Longitudinal speed of sound, elastic constant C33 and elastic constant C11 across crystals of space group I4_1/amd

Here are 6 crystals of space group I4_1/amd with their longitudinal speed of sound, elastic constant C33 and elastic constant C11. The values come from MACE-MPA-0 calculations run in MACE.

| crystal | longitudinal speed of sound (km/s) | C33 (GPa) | C11 (GPa) |
|---|---|---|---|
| TaGaO4 | 6.66 | 455.30 | 443.13 |
| VWSi4 | 7.76 | 529.36 | 458.37 |
| TaAlO4 | 6.94 | 390.21 | 463.51 |
| ZnAu2O4 | 3.33 | 54.19 | 176.96 |
| TaBO4 | 7.73 | 636.75 | 502.97 |
| NbBS4 | 6.29 | 276.10 | 133.91 |

As a rule, though with exceptions, the elastic constant C11 is higher where the elastic constant C33 is higher. This does not hold for TaGaO4 and TaAlO4, though: the elastic constant C33 of TaGaO4 is higher (455.30 GPa compared with 390.21 GPa), yet its elastic constant C11 is lower than that of TaAlO4 (443.13 GPa compared with 463.51 GPa).